Band gap and density of crystals that contain oxygen

The table lists the band gap and density of 8 crystals that contain oxygen, calculated with MS2 in GPAW.

```
crystal                    band gap (eV)  density (g/cm³)
KClO3 (R3m)                         5.60             2.43
MgO (rock salt)                     5.18             3.58
CaO (rock salt)                     4.05             3.35
SrO (rock salt)                     3.59             4.99
CaTiO3 (cubic perovskite)           2.32             3.91
SrSnO3 (cubic perovskite)           1.88             6.31
PbTiO3 (cubic perovskite)           1.85             8.27
ZnO (rock salt)                     0.90             6.94
```

At 8.27 g/cm³, the density of PbTiO3 is the highest in the table. That of KClO3, at 2.43 g/cm³, is the lowest. Crystals with a larger band gap tend to have a lower density, though not in every case. MgO runs against this: its band gap is larger than that of CaO (5.18 eV against 4.05 eV), yet its density is higher (3.58 g/cm³ against 3.35 g/cm³). Going down the group in MgO 3.58 g/cm³, CaO 3.35 g/cm³, SrO 4.99 g/cm³, the density does not change in one direction.